**Calculated ionisation energy, band gap and mean nearest-neighbour distance of sheets that contain antimony**

I used SIESTA with WC to calculate the ionisation energy, band gap and mean nearest-neighbour distance of 12 sheets that contain antimony, and the table lists the results.

```
crystal    ionisation energy (eV)  band gap (eV)  mean nearest-neighbour distance (Å)
BSb                          4.57          0.420                                2.158
BiSb5S9                      5.87          0.652                                2.721
GeBiSbSe4                    5.56          0.728                                2.792
BiSbBr6                      6.63          2.610                                2.837
BiSbCl6                      7.10          2.857                                2.692
BiSb5Te9                     5.04          0.762                                3.038
Sb2Se3                       5.53          0.602                                2.850
BiSbI6                       6.07          2.336                                3.041
GeBiSbS4                     5.84          0.766                                2.653
BiSbTeSe2                    5.79          0.877                                2.920
GeBiSbTe4                    5.04          0.893                                2.987
BiSb5Se9                     5.55          0.579                                2.847
```

The table shows a general trend of higher ionisation energies in crystals with larger band gaps. The tendency does not hold for GeBiSbTe4 and BiSb5S9. The band gap is 0.893 eV for GeBiSbTe4 and 0.652 eV for BiSb5S9, so it is larger for GeBiSbTe4, whereas the ionisation energy of GeBiSbTe4 (5.04 eV) is lower than that of BiSb5S9 (5.87 eV).